# Results for crystals that contain sulfur: calculated densities of states near the Fermi level

The table below lists the densities of states near the Fermi level of 14 crystals that contain sulfur, calculated with r2SCAN+rVV10 in VASP. The calculations were performed on structures that had been relaxed with PBE+D3(BJ) beforehand. The mean atomic mass requires no calculation of the kind reported here, since it is fixed by the chemical formula.

| crystal | structure | mean atomic mass (u) | DOS within 0.2 eV of the Fermi level (states/eV per atom) |
|---|---|---|---|
| TiS2 | CdI2 type | 37 | 0.10 |
| TiVS4 | P-3m1 | 38 | 0.24 |
| HfVSe3S | Pm | 83 | 0.33 |
| GaIn2SeS3 | P3m1 | 68 | 0.42 |
| GaAsSe2S2 | Pm | 61 | 0.43 |
| ReMoS4 | Pm | 68 | 0.45 |
| PtWTeS3 | P3m1 | 100 | 0.48 |
| NbWTe2S2 | P-6m2 | 99 | 0.65 |
| TaReSe2S2 | P-6m2 | 98 | 0.68 |
| TaS2 | P6_3/mmc | 82 | 0.71 |
| NaS2 | P6_3/mmc | 29 | 0.77 |
| NbBiSe2S2 | P3m1 | 87 | 0.77 |
| NaS2 | CdI2 type | 29 | 0.78 |
| NbS2 | P6_3/mmc | 52 | 0.84 |

No consistent tendency in the mean atomic mass can be read from the density of states near the Fermi level for this set of crystals. For NbBiSe2S2 the density of states near the Fermi level is 0.77 states/eV per atom, for NaS2 (CdI2 type) it is 0.78 states/eV per atom, practically the same. Their mean atomic mass, however, is 87 u and 29 u respectively.